# Mean nearest-neighbour distance and surface energy of films with (111) faces that contain platinum

MACE-MPA-0 calculations performed in MACE provide the mean nearest-neighbour distance and surface energy of the 11 films with (111) faces that contain platinum collected here.

\begin{tabular}{lrrrr}
\hline
crystal & crystal structure & film & mean nearest-neighbour distance (Å) & surface energy (J/m²) \\
\hline
K2PtCl6(111) & Fm-3m & 5.8 Å & 2.567 & 0.1 \\
PtS2(111) & Pa-3 & 10.1 Å & 2.300 & 0.2 \\
PtSn2(111) & fluorite & 11.2 Å & 2.802 & 0.5 \\
AuPt3(111) & Cu3Au type & 4.6 Å & 2.777 & 1.3 \\
Cu3Pt(111) & Cu3Au type & 4.3 Å & 2.588 & 1.3 \\
ZnPt3(111) & Cu3Au type & 11.2 Å & 2.745 & 1.5 \\
PdPt3(111) & Cu3Au type & 6.9 Å & 2.796 & 1.5 \\
MnPt3(111) & Cu3Au type & 4.5 Å & 2.744 & 1.6 \\
Pt(111) & fcc & 11.5 Å & 2.812 & 1.7 \\
Fe3Pt(111) & Cu3Au type & 8.6 Å & 2.596 & 1.8 \\
Ni3Pt(111) & Cu3Au type & 8.3 Å & 2.542 & 1.9 \\
\hline
\end{tabular}

No clear relation between surface energy and mean nearest-neighbour distance is apparent in this table. Ni3Pt(111) and K2PtCl6(111) mark the two ends of the surface energy range, at 1.9 J/m² and 0.1 J/m² respectively.